Computed volume per atom, minimum direct gap and density for crystals that contain selenium

Here we have 11 crystals that contain selenium, and for each one the table lists the volume per atom, minimum direct gap and density, all calculated with r2SCAN in GPAW 26.7.0.

| crystal | structure | volume per atom (Å³) | minimum direct gap (eV) | density (g/cm³) |
|---|---|---|---|---|
| PbSe | P6_3/mmc | 35.9 | 1.4 | 6.62 |
| GeSe | wurtzite | 28.4 | 1.5 | 4.43 |
| Tl3Se3N | R3m | 26.6 | 0.4 | 7.72 |
| Cd4SeS3 | P-43m | 26.1 | 1.4 | 4.96 |
| HfPtSn2Se8 | C2/m | 26.0 | 0.5 | 6.61 |
| InCuGeSe4 | I-4 | 25.7 | 1.1 | 5.23 |
| Ge3Te2Se | C2/m | 24.9 | 0.2 | 6.13 |
| BaLi2Se2 | I4/mmm | 23.4 | 2.1 | 4.40 |
| CdSe | NiAs type | 23.2 | 0.6 | 6.84 |
| MgCdSe2 | R-3m | 21.8 | 1.4 | 5.62 |
| Zn3SeS2 | I-4m2 | 20.4 | 2.4 | 4.60 |

As a rough rule in this table, a larger minimum direct gap goes along with a lower density, with some exceptions. Take CdSe and Ge3Te2Se, though. The minimum direct gap of CdSe is larger, 0.6 eV to 0.2 eV, but its density, at 6.84 g/cm³, is higher than the 6.13 g/cm³ of Ge3Te2Se. A further pair goes against the trend. Comparing PbSe with InCuGeSe4, the minimum direct gap is 1.4 eV against 1.1 eV, so PbSe has the larger minimum direct gap, while its density comes out higher: 6.62 g/cm³ against 5.23 g/cm³. If we look down the minimum direct gap column, Zn3SeS2 has the largest minimum direct gap, 2.4 eV, while Ge3Te2Se has the smallest minimum direct gap, 0.2 eV.